The following values of minimum direct gaps for 14 crystals of space group P3m1 are calculated, not measured. The calculations used PBE as implemented in SIESTA. The geometries come from an earlier relaxation with LDA. The mean atomic mass column is derived from the formula, not from the calculations.

```
crystal   mean atomic mass (u)  minimum direct gap (eV)
ZnCdSe2                     84                    1.083
Al6Sb5As                    70                    0.565
MgZn5Se6                    69                    1.853
B6Sb5As                     62                    1.014
ScBiO3                      60                    1.486
ScInO3                      42                    2.394
TiGe3C4                     39                    1.512
HfSi7C8                     29                    1.401
Si5SnC6                     28                    2.485
Si7SnC8                     26                    2.313
ZrSi5C6                     25                    0.695
GaB2PN2                     25                    1.421
TiSiC2                      25                    1.115
TiSi3C4                     23                    1.099
```

No clear trend links the mean atomic mass to the minimum direct gap among these crystals. ZnCdSe2 and TiSi3C4 are well matched in minimum direct gap (1.083 eV, 1.099 eV) yet far apart in mean atomic mass (84 u, 23 u).